## Results: density of states near the Fermi level, Fermi velocity and maximum atomic spin moment for crystals of space group P4/mmm

The table below lists the density of states near the Fermi level, Fermi velocity and maximum atomic spin moment of 8 crystals of space group P4/mmm, which I calculated with PBEsol in VASP 6.6.1.

```
crystal  DOS within 0.2 eV of the Fermi level (states/eV per atom)  mean Fermi velocity (×10⁵ m/s)  max. spin moment of an atom (μB)
SmY                                                          4.094                             1.0                             5.597
Mn2FeNi                                                      0.985                             2.4                             2.800
NbZn2Fe                                                      0.551                             4.1                             2.444
MnGa2Co                                                      0.445                             4.3                             2.356
CrMoN2                                                       0.732                             3.8                             2.259
Mn2CdSi                                                      0.571                             3.8                             2.250
Ni3Pt                                                        1.646                             2.4                             0.694
NbCo2Pt                                                      0.542                             3.1                             0.450
```

I get the highest density of states near the Fermi level for SmY, at 4.094 states/eV per atom, and the lowest density of states near the Fermi level for MnGa2Co, at 0.445 states/eV per atom. Sorting by density of states near the Fermi level roughly reverses the order by Fermi velocity, since higher densities of states near the Fermi level tend to come with lower Fermi velocities. I note CrMoN2 against NbCo2Pt as an exception: the density of states near the Fermi level is 0.732 states/eV per atom vs. 0.542 states/eV per atom, so the density of states near the Fermi level of CrMoN2 is higher, while its Fermi velocity, 3.8 ×10⁵ m/s, is higher than the 3.1 ×10⁵ m/s I get for NbCo2Pt.